# Computed maximum shift of a host atom, outward shift of the neighbours and defect formation energy for point defects in crystals that contain silicon

This section records the maximum shift of a host atom, outward shift of the neighbours and defect formation energy calculated for 10 point defects in crystals that contain silicon. All values came from PBEsol calculations carried out in Quantum ESPRESSO.

| crystal | crystal structure | defect | max. shift of a host atom (Å) | mean outward shift of neighbours (Å) | defect formation energy (eV) |
|---|---|---|---|---|---|
| ZrSi5N8 | I-4 | Si vacancy (site 1 of 2), cell of 27 atoms | 0.8 | -0.11 | 7.5 |
| TiSi5C6 | P3m1 | Si vacancy (site 2 of 5), cell of 47 atoms | 0.4 | 0.32 | 6.9 |
| Zr6AlSiC4 | P-6m2 | Zr vacancy (site 1 of 3), cell of 35 atoms | 0.4 | 0.13 | 6.3 |
| Si3GeO8 | Cmmm | Ge-on-Si antisite (site 2 of 2), cell of 24 atoms | 0.1 | 0.06 | 3.4 |
| HgRu2Si | P4/mmm | Ru-on-Si antisite, cell of 32 atoms | 0.1 | 0.09 | 3.1 |
| ZnSiO3 | R32 | Si-on-Zn antisite, cell of 40 atoms | 0.4 | -0.21 | 1.8 |
| Ta5Si3 | I4/mcm | Ta vacancy (4-fold site), cell of 31 atoms | 0.2 | -0.21 | 1.7 |
| Ti4Si7Ge | C2 | Ge-on-Si antisite (site 4 of 5), cell of 24 atoms | 0.0 | 0.02 | 0.3 |
| ZrHfMo2Si2 | Pmc2_1 | Hf-on-Zr antisite, cell of 24 atoms | 0.0 | -0.01 | 0.1 |
| HfTiSi2O8 | I-4m2 | Ti-on-Si antisite (site 1 of 2), cell of 36 atoms | 0.1 | 0.13 | 0.1 |

The outward shift of the neighbours and the defect formation energy did not appear to be related in any clear way for these crystals. Splitting the table gave a mean outward shift of the neighbours of 0.16 Å for the 3 crystals that contain titanium and of -0.04 Å for the others.

Only neutral defects were considered, and the reference for exchanged atoms was the pure elements.